# Shear modulus and mean nearest-neighbour distance, crystals of space group C2

For 14 crystals of space group C2, shear modulus and mean nearest-neighbour distance as calculated with Stillinger-Weber using LAMMPS.

| crystal | shear modulus (GPa) | mean nearest-neighbour distance (Å) |
|---|---|---|
| Zn2Cd4Te3S3 | 28.4 | 2.531 |
| Zn2Cd4Te4SeS | 23.3 | 2.615 |
| Hg6TeS5 | 21.9 | 2.559 |
| Zn3Cd4HgTe8 | 19.5 | 2.697 |
| ZnCd6Hg3Te8Se2 | 19.7 | 2.717 |
| Cd6TeS5 | 36.3 | 2.550 |
| Cd4Hg2Te4SeS | 20.6 | 2.687 |
| Zn5Te2S3 | 34.7 | 2.426 |
| ZnCd4Hg3Te8 | 18.0 | 2.752 |
| Cd2HgTeSeS | 23.8 | 2.616 |
| Zn3Cd6HgTe8Se2 | 21.0 | 2.674 |
| Zn6TeSe3S2 | 33.2 | 2.415 |
| Zn6Te5Se | 23.7 | 2.568 |
| Hg6TeSe3S2 | 19.4 | 2.587 |

Mean nearest-neighbour distance tends to fall as shear modulus rises in this table. Cd4Hg2Te4SeS and Hg6TeSe3S2 go against this. Cd4Hg2Te4SeS has the higher shear modulus (20.6 GPa against 19.4 GPa) but a larger mean nearest-neighbour distance (2.687 Å against 2.587 Å). ZnCd4Hg3Te8 has the largest mean nearest-neighbour distance (2.752 Å), and Zn6TeSe3S2 has the smallest mean nearest-neighbour distance (2.415 Å).